**Results for elastic constant C13, density, Debye temperature and elastic constant C11 of crystals that contain phosphorus**

This table contains 8 crystals that contain phosphorus. Their elastic constant C13, density, Debye temperature and elastic constant C11 were computed in UPET 0.3.1 with PET-OMat-S.

| crystal | structure | C13 (GPa) | density (g/cm³) | elastic Debye temperature (K) | C11 (GPa) |
|---|---|---|---|---|---|
| Cs2ZrPCl | P-6m2 | 5.93 | 3.46 | 141.95 | 40 |
| K4PbP2 | R-3m | 6.25 | 2.58 | 174.14 | 26 |
| Al5SbAs3P | R3m | 33.66 | 3.51 | 372.03 | 118 |
| Al3BiSbP | P3m1 | 27.14 | 4.40 | 276.50 | 91 |
| AlGeP | P3m1 | 32.45 | 3.31 | 441.39 | 141 |
| SmCoPF | P4/nmm | 97.36 | 7.41 | 433.96 | 211 |
| AlBP2 | R3m | 59.21 | 2.56 | 676.67 | 181 |
| Al5Sb4P | R3m | 27.27 | 3.84 | 300.66 | 96 |

Crystals with a higher Debye temperature tend to have a higher elastic constant C11 as well. One exception is given by K4PbP2, whose Debye temperature (174.14 K) is higher than that of Cs2ZrPCl (141.95 K) while its elastic constant C11 (26 GPa) is lower than that of Cs2ZrPCl (40 GPa). Among the crystals, 5 contain aluminium. Their mean Debye temperature is 413.45 K, against 250.02 K for the remainder. The highest Debye temperature in the table is found for AlBP2 (676.67 K), the lowest for Cs2ZrPCl (141.95 K).